Lattice parameter a and density of crystals of space group P-4m2 that contain bismuth

The table lists the lattice parameter a and density of 9 crystals of space group P-4m2 that contain bismuth, calculated with PBE in Quantum ESPRESSO. The mean atomic mass is derived from the formula alone.

| crystal | a (Å) | density (g/cm³) | mean atomic mass (u) |
|---|---|---|---|
| AlGaBi2 | 4.56 | 6.40 | 128.67 |
| Ga4BiSb3 | 4.44 | 5.75 | 106.64 |
| Ga2BiAs | 4.30 | 6.21 | 105.84 |
| Al2BiAs | 4.29 | 5.01 | 84.47 |
| Ga4BiAs3 | 4.18 | 5.70 | 89.08 |
| Ga4BiP3 | 4.04 | 5.12 | 72.60 |
| B2BiAs | 3.63 | 7.38 | 76.38 |
| BiVO4 | 3.46 | 7.26 | 53.99 |
| Ga4BiN3 | 3.22 | 6.83 | 66.24 |

In most cases, a crystal with a higher mean atomic mass also has a larger lattice parameter a. One exception is Ga4BiAs3. It has a higher mean atomic mass than Al2BiAs, 89.08 u against 84.47 u, but a smaller lattice parameter a, 4.18 Å against 4.29 Å. With one element replaced by the next in its group, the lattice parameter a grows each time: B2BiAs 3.63 Å, Al2BiAs 4.29 Å, Ga2BiAs 4.30 Å.